The table lists longitudinal speed of sound, Debye temperature, Young's modulus and Poisson's ratio for 13 elemental crystals. All values were calculated with MACE-MPA-0 in MACE 0.3.16.

| crystal | structure | longitudinal speed of sound (km/s) | elastic Debye temperature (K) | Young's modulus (GPa) | Poisson's ratio |
|---|---|---|---|---|---|
| Si | diamond | 8.158 | 561.87 | 124.0 | 0.2607 |
| Ge | Pm-3m | 4.059 | 261.70 | 72.0 | 0.3098 |
| Co | fcc | 6.216 | 512.98 | 270.4 | 0.2814 |
| Mo | bcc | 6.670 | 438.20 | 293.5 | 0.3407 |
| Si | Ia-3 | 7.261 | 553.03 | 120.1 | 0.2011 |
| Tc | fcc | 5.847 | 370.26 | 220.7 | 0.3640 |
| C | P4_32_12 | 16.878 | 2047.65 | 1001.0 | 0.1225 |
| Sn | fcc | 2.909 | 114.60 | 21.4 | 0.4296 |
| C | R-3 | 16.828 | 2063.47 | 1001.1 | 0.1033 |
| Ge | P4_32_12 | 4.532 | 304.80 | 92.1 | 0.2606 |
| Y | fcc | 3.950 | 227.64 | 55.8 | 0.2785 |
| Cr | bcc | 7.231 | 625.12 | 334.4 | 0.2237 |
| Sn | P6_3/mmc | 3.296 | 172.06 | 42.1 | 0.3195 |

The Young's modulus ranges from 21.4 GPa for Sn (fcc) to 1001.1 GPa for C (R-3). Sort the crystals by Young's modulus. The Debye temperature then mostly rises along the list. So a higher Young's modulus tends to go with a higher Debye temperature. Mo and Si (diamond) are one exception. The Young's modulus of Mo is higher (293.5 GPa against 124.0 GPa). But its Debye temperature is lower (438.20 K against 561.87 K).